Listed here are 10 crystals of space group Pmm2 with their volume per atom and density, as calculated with r2SCAN in GPAW. Mean atomic masses are taken from the formula of each crystal. They are not calculated results.

```
crystal     volume per atom (Å³)  density (g/cm³)  mean atomic mass (u)
KAlTeS                      32.1              2.9                  56.4
HfTa2NbC4                   11.5             12.3                  85.2
PtIr5W6                     15.0             20.9                 188.3
NaAlTeS                     28.2              3.1                  52.4
AlIn2BSb4                   28.8              5.4                  94.3
Al3InAsP3                   22.3              3.4                  45.5
MgNiPI                      24.5              4.1                  60.2
AlIn5As4P2                  26.4              5.0                  80.2
Si5Sn3                      25.1              4.1                  62.1
TaWMo2P4                    14.8              9.5                  85.1
```

I find the highest density for PtIr5W6 and the lowest for KAlTeS, at 20.9 g/cm³ and 2.9 g/cm³ respectively. Where one crystal has a higher density than another, its mean atomic mass is usually higher too. The mean atomic mass of Al3InAsP3 is lower than that of KAlTeS (45.5 u against 56.4 u), even though Al3InAsP3 has the higher density (3.4 g/cm³ against 2.9 g/cm³). I attribute the lower density of KAlTeS entirely to volume. Its atoms take up 32.1 Å³ each, while those of Al3InAsP3 take up 22.3 Å³, so KAlTeS is less dense despite its heavier atoms.